### Calculated transverse speed of sound, lattice parameter a and density for crystals of space group Pm-3m that contain fluorine

For this report, 10 crystals of space group Pm-3m that contain fluorine were studied. Their transverse speed of sound, lattice parameter a and density, as calculated with PET-OMAD-S in UPET 0.3.1, are shown in the table. The mean atomic mass does not come from the calculations, since it is fixed by the chemical formula.

\begin{tabular}{lrrrr}
\hline
crystal & transverse speed of sound (km/s) & mean atomic mass (u) & a (Å) & density (g/cm³) \\
\hline
CsLi3F4 & 2.58 & 29 & 5.073 & 2.92 \\
K4ClF3 & 2.49 & 31 & 5.656 & 2.28 \\
Na4IF3 & 2.38 & 34 & 5.425 & 2.87 \\
K4BrF3 & 2.27 & 37 & 5.808 & 2.49 \\
Ba3SrF8 & 2.22 & 54 & 6.059 & 4.86 \\
Rb4ClF3 & 1.89 & 54 & 5.957 & 3.41 \\
Rb4BrF3 & 1.81 & 60 & 6.113 & 3.48 \\
Rb4IF3 & 1.70 & 66 & 6.378 & 3.37 \\
Cs3KF4 & 1.65 & 64 & 5.833 & 4.30 \\
HgPb3F8 & 1.43 & 81 & 5.801 & 8.29 \\
\hline
\end{tabular}

The transverse speed of sound ranges from 1.43 km/s for HgPb3F8 up to 2.58 km/s for CsLi3F4. As a rough trend, the mean atomic mass is lower for crystals whose transverse speed of sound is higher. Rb4IF3 departs from this tendency: its transverse speed of sound is higher than that of Cs3KF4 (1.70 km/s against 1.65 km/s), yet its mean atomic mass is higher (66 u against 64 u). The mean transverse speed of sound is 1.80 km/s for the 3 crystals that contain rubidium and 2.15 km/s for the others.